**Volume per atom, Young's modulus and formation energy for a set of crystals that contain tin**

For 10 crystals that contain tin, volume per atom, Young's modulus and formation energy were calculated with SevenNet at the SevenNet-l3i5+D3(BJ) level, and the results are collected below. As for the mean atomic mass, it is given by the formula rather than computed.

| crystal | structure | volume per atom (Å³) | Young's modulus (GPa) | mean atomic mass (u) | formation energy (eV/atom) |
|---|---|---|---|---|---|
| Hf2SiSnO8 | P-1 | 11.22 | 270.3 | 53 | -2.8181 |
| SiSn3O8 | C2/m | 11.14 | 262.8 | 43 | -1.9264 |
| Ba3Hf2SnO9 | P-3m1 | 14.52 | 244.5 | 69 | -3.1066 |
| GeSn3O8 | P2/m | 11.68 | 235.2 | 46 | -1.7116 |
| PtSnS4 | P2/m | 19.97 | 61.7 | 74 | -0.4866 |
| PtSn2Se2S4 | C2/m | 21.60 | 53.7 | 80 | -0.4640 |
| SnSb2Te2Se2 | R3m | 28.66 | 44.7 | 111 | -0.2596 |
| HfSn3Se6S2 | P3m1 | 24.88 | 44.3 | 89 | -0.6727 |
| Ge2SnO6 | C2 | 14.69 | 39.1 | 40 | -1.5669 |
| SnSe2 | CdI2 type | 26.20 | 38.9 | 92 | -0.3749 |

Crystals with a larger volume per atom mostly have a lower Young's modulus, though not in every case. The trend does not hold for PtSn2Se2S4 and Ge2SnO6. Although PtSn2Se2S4 has the larger volume per atom (21.60 Å³ against 14.69 Å³), its Young's modulus is higher: 53.7 GPa against 39.1 GPa. The highest Young's modulus in the table belongs to Hf2SiSnO8, at 270.3 GPa, and the lowest to SnSe2, at 38.9 GPa. Averaged over the 5 crystals that contain oxygen, the Young's modulus is 210.4 GPa, compared with 48.7 GPa for all others. For Ba3Hf2SnO9 and Ge2SnO6, the volume per atom is about the same (14.52 Å³, 14.69 Å³), while the Young's modulus differs clearly (244.5 GPa, 39.1 GPa). From calculations of this kind alone, it cannot be said whether every one of these crystals can be made. Some exist only on paper.